The 6 silicon vacancies in the table below were calculated with PET-OMAD-S in UPET, and for each we give the maximum shift of a host atom, outward shift of the neighbours and defect formation energy.

```
crystal     crystal structure                                                           defect  max. shift of a host atom (Å)  mean outward shift of neighbours (Å)  defect formation energy (eV)
Cr3Si                   Pm-3n                                     Si vacancy, cell of 31 atoms                           0.04                                   0.0                           4.1
Si7Ge                   I-42m                       Si vacancy (site 1 of 3), cell of 31 atoms                           0.29                                  -0.3                           3.3
W2MoSi4Ge2               Imm2  Si vacancy (next to 4 Ge, 1 Mo, 1 Si and 4 W), cell of 26 atoms                           0.17                                   0.0                           1.9
Hf3Si2                 P4/mbm                                     Si vacancy, cell of 29 atoms                           0.04                                   0.0                           1.0
Si3As4                  P-43m                                     Si vacancy, cell of 27 atoms                           0.81                                  -0.6                           0.9
Al8Si3C3                 C2/m                       Si vacancy (7-fold site), cell of 27 atoms                           0.41                                  -0.2                           0.4
```

Crystals with a larger maximum shift of a host atom mostly show a smaller outward shift of the neighbours, although not every pair need follow this. The trend does not hold for the Si vacancy in Al8Si3C3 and the Si vacancy in Si7Ge. Although the maximum shift of a host atom of the Si vacancy in Al8Si3C3 is larger (0.41 Å versus 0.29 Å), its outward shift of the neighbours (-0.2 Å) is larger than that of the Si vacancy in Si7Ge (-0.3 Å). We treat the defects as neutral and take their energies with respect to exchanging atoms with the pure elements.